**Calculated values of maximum shift of a host atom and outward shift of the neighbours for nitrogen vacancies**

This table holds calculated values, not measured ones: the maximum shift of a host atom and outward shift of the neighbours of 18 nitrogen vacancies, obtained with PET-OMat-S in UPET 0.3.1.

```
crystal     crystal structure                                                                                         defect  max. shift of a host atom (Å)  mean outward shift of neighbours (Å)
ZrHfN2                 P4/mmm                                            N vacancy (next to 4 Hf and 2 Zr), cell of 31 atoms                          0.042                                  0.03
Al2Ga4P3N3               P3m1                                                      N vacancy (site 1 of 3), cell of 35 atoms                          0.566                                 -0.05
Sc3InN4                P4/mmm                                                     N vacancy (next to 6 Sc), cell of 31 atoms                          0.105                                  0.07
Ta3Al3N8                   Pm                                                      N vacancy (site 8 of 8), cell of 41 atoms                          0.380                                  0.08
HfTi4N5                  C2/m                                            N vacancy (next to 1 Hf and 5 Ti), cell of 29 atoms                          0.092                                  0.07
Sc5InN6                  P2/m                                                      N vacancy (site 4 of 4), cell of 23 atoms                          0.066                                  0.06
Si2Ge3SnN8                R3m                                            N vacancy (next to 2 Ge and 2 Si), cell of 27 atoms                          0.194                                  0.05
GaAl3N4                 P-43m                                                                    N vacancy, cell of 31 atoms                          0.116                                 -0.01
AlN               zinc blende                                                                    N vacancy, cell of 53 atoms                          0.008                                  0.01
GaInN2                   P3m1  N vacancy (next to 1 Ga and 3 In), +1.5% biaxial strain in the (0001) plane, cell of 31 atoms                          0.194                                 -0.05
ZrHf3N4                P4/mmm                                            N vacancy (next to 5 Hf and 1 Zr), cell of 31 atoms                          0.043                                  0.02
Ge2SiN4                    Pm                                                      N vacancy (site 5 of 8), cell of 27 atoms                          0.876                                  0.17
ZrSi2N4                    Pm                                                      N vacancy (site 8 of 8), cell of 27 atoms                          0.201                                 -0.01
Sc4InN5                  R-3m                                                      N vacancy (site 3 of 3), cell of 29 atoms                          0.091                                  0.09
HfMoCN                   P3m1                                                                    N vacancy, cell of 35 atoms                          0.033                                  0.02
Nb3MoN4                 P-6m2                                            N vacancy (next to 3 Mo and 3 Nb), cell of 31 atoms                          0.048                                 -0.03
BaC2S2N2                 C2/c                                                                    N vacancy, cell of 27 atoms                          1.029                                 -0.81
Ta6CN2                   P312                                                      N vacancy (site 1 of 2), cell of 26 atoms                          0.014                                  0.00
```

Of all the crystals here, the N vacancy in Ge2SiN4 has the largest outward shift of the neighbours (0.17 Å), while the N vacancy in BaC2S2N2 has the smallest (-0.81 Å). The maximum shift of a host atom and the outward shift of the neighbours do not appear to be related in any clear way here. Of the crystals in the table, 3 contain carbon. Their mean outward shift of the neighbours is -0.26 Å, while the others average 0.03 Å.